### Mean nearest-neighbour distance and elastic constant C44 across crystals of space group P4mm

Here are 11 crystals of space group P4mm with their mean nearest-neighbour distance and elastic constant C44. The values come from MACE-MPA-0 calculations run in MACE.

\begin{tabular}{lrr}
\hline
crystal & mean nearest-neighbour distance (Å) & C44 (GPa) \\
\hline
Ta4BrN & 2.51 & 7.3 \\
LaB5P & 1.88 & 33.6 \\
LiTi4CuAg2 & 2.75 & 38.6 \\
MoTeO6 & 1.88 & 56.5 \\
Re2WMoO12 & 1.86 & 58.8 \\
TiAlNiAg & 2.60 & 71.4 \\
TiAlCuRh & 2.59 & 79.8 \\
TiFeNiRe & 2.52 & 84.9 \\
TiNbCr2N2 & 2.01 & 103.9 \\
MnCoNi3Pt3 & 2.59 & 113.6 \\
ZnCo3Ni3Pd & 2.51 & 117.1 \\
\hline
\end{tabular}

Mean nearest-neighbour distance and elastic constant C44 don't follow each other in any obvious way here. The elastic constant C44 runs from 7.3 GPa for Ta4BrN up to 117.1 GPa for ZnCo3Ni3Pd.